The following table collects layer spacing, electron affinity, mean nearest-neighbour distance and minimum direct gap for 7 sheets that contain oxygen. These are calculated values, obtained with r2SCAN+rVV10 using VASP.

```
crystal       form  layer spacing (Å)  electron affinity (eV)  mean nearest-neighbour distance (Å)  minimum direct gap (eV)
HfSnO3    2 layers              6.830                     2.5                               2.0871                      3.7
CdMoTeO6  2 layers              9.032                     4.8                               1.8612                      3.5
Hg2MoO4   2 layers              5.874                     4.8                               1.9059                      2.4
SnPbO2    2 layers              5.070                     2.8                               2.2309                      1.6
GeO       3 layers              4.334                     3.6                               2.0555                      1.7
B2O3      3 layers              2.965                     1.9                               1.3668                      6.1
Tl2O      2 layers              6.453                     3.9                               2.5284                      1.1
```

The minimum direct gap ranges from 1.1 eV for Tl2O to 6.1 eV for B2O3. Crystals with a larger minimum direct gap tend to have a smaller mean nearest-neighbour distance. An exception is HfSnO3. Its minimum direct gap (3.7 eV) is larger than that of Hg2MoO4 (2.4 eV), while its mean nearest-neighbour distance (2.0871 Å) is larger than that of Hg2MoO4 (1.9059 Å).